For this exercise I calculated the density of states near the Fermi level and mean nearest-neighbour distance of 9 crystals that contain tin with PBEsol, running VASP 6.6.1, and collected the results in the table below. The mean atomic mass column is taken from the formula, not from the calculations.

| crystal | DOS within 0.2 eV of the Fermi level (states/eV per atom) | mean nearest-neighbour distance (Å) | mean atomic mass (u) |
|---|---|---|---|
| CuAu2Sn (P4mm) | 0.279 | 2.65 | 144 |
| In2AuSn2 (I4mm) | 0.453 | 3.11 | 133 |
| AuSn2Pb2 (Ccc2) | 0.494 | 2.89 | 170 |
| GeSn (Imm2) | 0.095 | 2.61 | 96 |
| In2Ag3Sn (P4/mmm) | 0.380 | 3.02 | 112 |
| MgAgSn (half-Heusler) | 0.349 | 2.79 | 84 |
| Li2AgSn (Heusler) | 0.283 | 2.78 | 60 |
| Cd3Ag2Sn (C2/m) | 0.316 | 2.98 | 112 |
| CdAg2Sn (Heusler) | 0.311 | 2.95 | 112 |

I see a tendency for mean nearest-neighbour distance and density of states near the Fermi level to go up together, with some exceptions. Not every pair fits. The density of states near the Fermi level of In2Ag3Sn is lower than that of AuSn2Pb2 (0.380 states/eV per atom against 0.494 states/eV per atom), although the mean nearest-neighbour distance of In2Ag3Sn is larger (3.02 Å against 2.89 Å).